## Shear modulus, maximum zone-centre phonon frequency without LO shift, formation energy and density of crystals that contain yttrium

For 10 crystals that contain yttrium, the table gives the shear modulus, maximum zone-centre phonon frequency without LO shift, formation energy and density as calculated with PET-MAD-S 1.6+D3(BJ) using UPET.

| crystal | shear modulus (GPa) | max. phonon at Γ, no LO shift (cm⁻¹) | formation energy (eV/atom) | density (g/cm³) |
|---|---|---|---|---|
| YSc3Al4N8 (R-3m) | 161.9 | 762.2 | −1.7805 | 4.580 |
| YScN2 (C2/m) | 138.2 | 621.7 | −2.1288 | 5.206 |
| YSc2InN4 (R-3m) | 125.0 | 660.8 | −1.6448 | 5.905 |
| YScInN3 (I4mm) | 116.6 | 594.1 | −1.4269 | 6.277 |
| Y2ScInN4 (C2/m) | 109.0 | 584.6 | −1.6055 | 6.214 |
| Y2ScInN4 (R3m) | 108.4 | 621.1 | −1.5948 | 6.216 |
| YScGaN3 (Pmmm) | 100.6 | 687.3 | −1.4237 | 5.743 |
| Y6AlGaN8 (C2/m) | 88.4 | 625.2 | −1.6746 | 5.917 |
| YGa4InN6 (Cm) | 75.4 | 721.0 | −0.7910 | 6.133 |
| Y5AlP6 (P-6m2) | 16.7 | 383.4 | −1.3476 | 3.427 |

Across these crystals, the maximum zone-centre phonon frequency without LO shift gives no clear guide to the shear modulus.